**Films with (10-10) faces: calculated work function, density of states near the Fermi level and surface energy**

This table contains 14 films with (10-10) faces. Their work function, density of states near the Fermi level and surface energy were computed in GPAW with r2SCAN.

```
crystal          crystal structure    film  work function (eV)  DOS within 0.2 eV of the Fermi level (states/eV per atom)  surface energy (J/m²)
IrRu(10-10)                  P-3m1   9.4 Å               5.120                                                      1.291                  2.969
Mg2Sc(10-10)              P6_3/mmc  11.1 Å               3.515                                                      1.125                  0.914
HfAlNi(10-10)                P-62m   5.9 Å               3.969                                                      0.755                  2.441
NbW2(10-10)              CdI2 type  15.6 Å               4.180                                                      0.648                  3.514
Al5Mo(10-10)                P6_322   4.2 Å               4.470                                                      0.635                  1.978
NiSe(10-10)              NiAs type   9.5 Å               5.207                                                      0.632                  0.528
HfReSi(10-10)                P-62m   6.0 Å               4.244                                                      0.574                  2.947
PdTe(10-10)              NiAs type   7.2 Å               4.880                                                      0.498                  0.411
Nb2Al3Cu(10-10)           P6_3/mmc  13.3 Å               4.192                                                      0.434                  2.242
Al(10-10)                      hcp   4.9 Å               4.055                                                      0.417                  0.813
NiCuSb2(10-10)               P-3m1  14.0 Å               4.592                                                      0.411                  0.726
ScAgGe(10-10)                P-62m  13.8 Å               3.799                                                      0.376                  1.426
Zr2TaC3(10-10)               P-3m1   5.6 Å               3.501                                                      0.318                  3.407
Cu2Ag(10-10)                 P-3m1  11.7 Å               4.465                                                      0.279                  1.170
```

No clear relation between the surface energy and the density of states near the Fermi level is seen in this table. A mean density of states near the Fermi level of 0.375 states/eV per atom is found for the 3 crystals that contain copper, compared with 0.661 states/eV per atom for the rest.